We report the formation energy and density of 14 crystals of space group P3m1, calculated at the rev-vdW-DF2 level with VASP.

```
crystal      formation energy (eV/atom)  density (g/cm³)
TaPtTe2Se2                        -0.39             8.78
GeBi2Sb2Te7                       -0.16             6.94
Ti2SbAsTe5                        -0.23             6.45
In2GeSb2Te7                       -0.17             6.42
Nb2Te2SeS                         -0.72             6.42
Mo4TeSe4S3                        -0.74             6.39
In3B3AsN5                          0.00             6.21
In2Hg3S6                          -0.35             6.09
SnPb3I8                           -0.91             5.79
In2PN                              0.07             5.52
GaInB2N4                           0.02             5.33
TaSn3SeS7                         -0.61             5.15
ZrPbS4                            -0.89             5.02
Sn3Se2S4                          -0.44             4.92
```

The tabulated values show no consistent link between density and formation energy.